**The volume per atom and formation energy of crystals of space group P6_3/mmc from calculations**

In this section we compare 11 crystals of space group P6_3/mmc. With PET-OMAD-S in UPET, we calculate their volume per atom and formation energy, which the table lists. Unlike the other columns, the mean atomic mass is not a calculated result but follows from the formula.

\begin{tabular}{lrrr}
\hline
crystal & mean atomic mass (u) & volume per atom (Å³) & formation energy (eV/atom) \\
\hline
Ti3Ga & 53 & 15.72 & -0.3511 \\
V2PC & 36 & 10.78 & -0.8024 \\
RuMoN2 & 56 & 9.72 & -0.1288 \\
AlW4C3 & 100 & 11.87 & 0.0915 \\
Au2Ge & 156 & 17.54 & 0.0707 \\
Ti3Al & 43 & 16.13 & -0.2790 \\
K3Sb & 60 & 41.67 & -0.4082 \\
Cu3As & 66 & 13.50 & 0.1159 \\
K5AuP2 & 57 & 31.64 & -0.3763 \\
Ti3In & 65 & 17.46 & -0.1736 \\
AgAu2 & 167 & 17.11 & 0.0479 \\
\hline
\end{tabular}

The mean atomic mass and the formation energy mostly rise together: a higher mean atomic mass usually comes with a higher formation energy. The trend breaks for K3Sb and Ti3Al. Although the mean atomic mass of K3Sb is higher (60 u, compared with 43 u for Ti3Al), the formation energy of K3Sb is lower (-0.4082 eV/atom, compared with -0.2790 eV/atom).

AgAu2 and Cu3As also break the trend. The mean atomic mass of AgAu2 is higher (167 u versus 66 u), yet AgAu2 has a lower formation energy, 0.0479 eV/atom against 0.1159 eV/atom. Here only one element changes, each time to the one below it in the same group, and the formation energy goes up at some steps and down at others (Ti3Al -0.2790 eV/atom, Ti3Ga -0.3511 eV/atom, Ti3In -0.1736 eV/atom).